### Calculated band gaps for crystals that contain tin

The table lists band gaps for 17 crystals that contain tin, calculated with HSE06@PBE in GPAW 26.7.0. Structural relaxation was carried out in advance with r2SCAN+D3(BJ), and the values were calculated for those structures. The mean atomic mass depends only on the formula of a crystal and is therefore not part of the calculated results.

| crystal | mean atomic mass (u) | band gap (eV) |
|---|---|---|
| HfSn2SeS5 (Cm) | 73 | 1.39 |
| ZnSn5O6 (Pm) | 63 | 1.10 |
| W2SnSe2S4 (Cm) | 86 | 0.81 |
| GeSnSe3S (P3m1) | 77 | 0.63 |
| SnSeS (P2_1/m) | 77 | 1.41 |
| Sn2SeS3 (P-1) | 69 | 1.81 |
| SnBr4 (P-43m) | 88 | 3.07 |
| ZrSnSe4 (P-3m1) | 88 | 1.08 |
| ZnSnO2 (P4mm) | 54 | 2.27 |
| SnO2 (P6_3mc) | 50 | 3.37 |
| SnO (Cmce) | 67 | 2.15 |
| ZrSnSe3S (P3m1) | 80 | 1.35 |
| Sn2SeS3 (P2_1/m) | 69 | 1.64 |
| MoSnS4 (P-6m2) | 57 | 0.47 |
| ZnSn7O8 (Pmm2) | 64 | 1.17 |
| ZnSn5O6 (P4mm) | 63 | 0.95 |
| Sn4TeSe4S3 (P3m1) | 85 | 1.17 |

Among these crystals, SnO2 has the largest band gap, 3.37 eV, and MoSnS4 has the smallest, 0.47 eV. Knowing the band gap of a crystal in this set says little about its mean atomic mass. ZnSn5O6 (Pm) and ZrSnSe4 have nearly the same band gap (1.10 eV and 1.08 eV), yet their mean atomic masses differ clearly: 63 u and 88 u. Among the 9 crystals that contain sulfur, the band gap averages 1.19 eV. For the remaining crystals, the average is 1.90 eV.